## Computed values of band gap, mean nearest-neighbour distance and density for crystals that contain nitrogen

Calculations with r2SCAN+D4 in the unnamed plane-wave code give the band gap, mean nearest-neighbour distance and density listed below for 14 crystals that contain nitrogen.

```
crystal      structure  band gap (eV)  mean nearest-neighbour distance (Å)  density (g/cm³)
Sr2NF            Fd-3m            1.8                                2.611             4.63
Ca4InAuN2         Amm2            0.0                                2.476             5.01
Al2In3N5         I-4m2            0.9                                2.029             5.89
InAlN2           P-4m2            1.6                                1.970             5.56
GaN           wurtzite            2.4                                1.939             6.18
Al3InN4             Cm            2.8                                1.912             4.53
KN3             I4/mcm            0.0                                1.717             1.22
HgH4C3Br2N         P-1            2.8                                1.516             4.05
AgCNO             Cmcm            2.3                                1.433             4.22
HgH4C3NF2          P-1            2.8                                1.430             4.47
Te2H3C4NO          P-1            0.0                                1.364             3.46
HC4BrN             P-1            1.6                                1.342             2.50
H6C14SN2OF2        P-1            0.3                                1.237             1.67
H9C14NO         P2_1/c            0.6                                1.149             1.49
```

The mean nearest-neighbour distance broadly follows the density: where the density is higher, the mean nearest-neighbour distance is mostly larger too. The tendency does not hold for every pair. For GaN, the density is higher than for Sr2NF (6.18 g/cm³ and 4.63 g/cm³), but the mean nearest-neighbour distance is smaller (1.939 Å and 2.611 Å). Similarly, Te2H3C4NO and KN3 do not conform. The density of Te2H3C4NO, 3.46 g/cm³, is higher than the 1.22 g/cm³ of KN3. Even so, the mean nearest-neighbour distance of Te2H3C4NO (1.364 Å) is smaller than that of KN3 (1.717 Å).